# Results for crystals that contain bromine, Young's modulus and Debye temperature

For 10 crystals that contain bromine, the Young's modulus and Debye temperature were computed with PBE in VASP. The table shows them.

```
crystal            structure  Young's modulus (GPa)  elastic Debye temperature (K)
Li4BrCl3                R-3m                   46.9                          348.6
Pb2BrClF2               P4mm                   38.4                          170.4
RbGeBr3     cubic perovskite                   30.3                          179.4
RbSnBr3     cubic perovskite                   21.0                          143.6
Ag4BrCl3               Pm-3m                   20.8                          136.2
Ba3CaBr8               Pm-3m                   18.2                          128.2
CaMgAsBr                Pmm2                   17.0                          157.0
CsRb3H2Br2            I4/mmm                   16.3                          145.3
Cs4I3Br                Im-3m                   14.4                          105.4
Na3LiBr3Cl               R3m                    9.7                          130.6
```

In most cases, the crystal with the higher Young's modulus also has the higher Debye temperature. Compare RbSnBr3 with CaMgAsBr: Young's modulus 21.0 GPa against 17.0 GPa, Debye temperature 143.6 K against 157.0 K. The Young's modulus of RbSnBr3 is higher, and still its Debye temperature is lower. Of the crystals in the table, Li4BrCl3 has the highest Young's modulus, 46.9 GPa, and Na3LiBr3Cl the lowest Young's modulus, 9.7 GPa.